On the band gap, formation energy and volume per atom of crystals that contain arsenic

Below are band gap, formation energy and volume per atom of 9 crystals that contain arsenic, all computed with PBEsol using VASP 6.6.1.

| crystal | structure | band gap (eV) | formation energy (eV/atom) | volume per atom (Å³) |
|---|---|---|---|---|
| AlB4AsP4 | Imm2 | 0.000 | -0.25 | 13.41 |
| MoAs2 | C2/m | 0.000 | -0.31 | 16.60 |
| GaIn3As3P | Pmm2 | 0.000 | -0.22 | 26.01 |
| Al2SbAs | P-6m2 | 0.000 | -0.10 | 20.53 |
| Ga4SbAs2P3 | Cm | 0.157 | -0.14 | 22.70 |
| AlIn3As4 | Cm | 0.189 | -0.24 | 26.76 |
| LaAlAsP | Pmm2 | 0.242 | -0.64 | 27.96 |
| Cs4NiPdAs4 | C2/m | 0.487 | -0.48 | 31.88 |
| Al3Ga4SbAs6 | I-4m2 | 0.671 | -0.30 | 23.65 |

Broadly, a crystal with a larger band gap also has a larger volume per atom. An exception: Ga4SbAs2P3 has the larger band gap (0.157 eV against 0.000 eV for GaIn3As3P) but a smaller volume per atom (22.70 Å³ against 26.01 Å³).